We begin with a table of 11 point defects in crystals that contain lithium, giving the outward shift of the neighbours and maximum shift of a host atom of each as calculated with MACE-MPA-0 in the program MACE 0.3.16.

```
crystal    crystal structure                                                defect  mean outward shift of neighbours (Å)  max. shift of a host atom (Å)
Li2NbSbO6                 R3                   Nb-on-Sb antisite, cell of 40 atoms                                   0.0                          0.097
RbLi6BiO6               R-3m                          Li vacancy, cell of 27 atoms                                   0.1                          0.192
Li2CuSb                F-43m  Li vacancy (next to 4 Li and 4 Sb), cell of 31 atoms                                  −0.2                          0.387
Li5Tl2                  R-3m            Li vacancy (site 1 of 3), cell of 27 atoms                                   0.0                          0.156
Li2TaNbO6                 R3     Ta-on-Li antisite (site 2 of 2), cell of 40 atoms                                  −0.1                          0.192
Li                       bcc                          Li vacancy, cell of 31 atoms                                  −0.2                          0.180
LiCo2O4                 P2/m                          Li vacancy, cell of 27 atoms                                   0.1                          0.301
Li2AlAgN2             Pmn2_1                          Ag vacancy, cell of 23 atoms                                  −0.2                          2.150
LiMgBi          half-Heusler                   Li-on-Mg antisite, cell of 24 atoms                                   0.0                          0.054
LiLa4AuO8               Cmmm            La vacancy (site 2 of 2), cell of 27 atoms                                   0.2                          0.354
LiFeP                 P4/nmm                   Fe-on-Li antisite, cell of 24 atoms                                   0.0                          0.125
```

Looking down the maximum shift of a host atom column, the values run from 0.054 Å for the Li-on-Mg antisite in LiMgBi up to 2.150 Å for the Ag vacancy in Li2AlAgN2. Setting the maximum shift of a host atom against the outward shift of the neighbours, we find no consistent pattern in these crystals.